Calculated band gaps of crystals that contain arsenic

This table holds calculated band gaps for 19 crystals that contain arsenic. The calculations used PBEsol and were run in FLEUR MaX-R8.1. Structures were taken from an earlier relaxation with HSE06. Mean atomic mass comes from the chemical formula, not from the calculations.

| crystal | structure | band gap (eV) | mean atomic mass (u) |
|---|---|---|---|
| B2AsN | P-4m2 | 0.00 | 27.6 |
| B2AsP | Cm | 0.93 | 31.9 |
| MgBe2As2 | P-3m1 | 0.38 | 38.4 |
| KMg4As2P | P4/mmm | 1.14 | 39.6 |
| BAs | wurtzite | 1.02 | 42.9 |
| MgSiAs2 | I-42d | 1.12 | 50.6 |
| SrBiAsO6 | P312 | 1.89 | 51.9 |
| ZnAl2SiAs4 | I-42m | 1.24 | 55.9 |
| BeCdSi2As4 | I-4 | 1.07 | 59.7 |
| ZnAlGaSiAs4 | I-4 | 1.08 | 61.2 |
| GaAlAs2 | I-42d | 1.13 | 61.6 |
| MgGeAs2 | I-42d | 0.68 | 61.7 |
| Mg2SiSnAs4 | I-4 | 1.04 | 61.9 |
| MgSiSbAs | I2_12_12_1 | 0.61 | 62.3 |
| Be2GeSnAs4 | I-4 | 0.63 | 63.6 |
| ZnGa2SiAs4 | I-42m | 0.67 | 66.6 |
| ZnCdSi2As4 | I-4 | 0.76 | 66.7 |
| MgZnSi2Sb2As2 | C2 | 0.41 | 67.4 |
| Ca8Bi3AsO2 | Amm2 | 0.93 | 75.3 |

No clear link between the band gap and the mean atomic mass is seen here.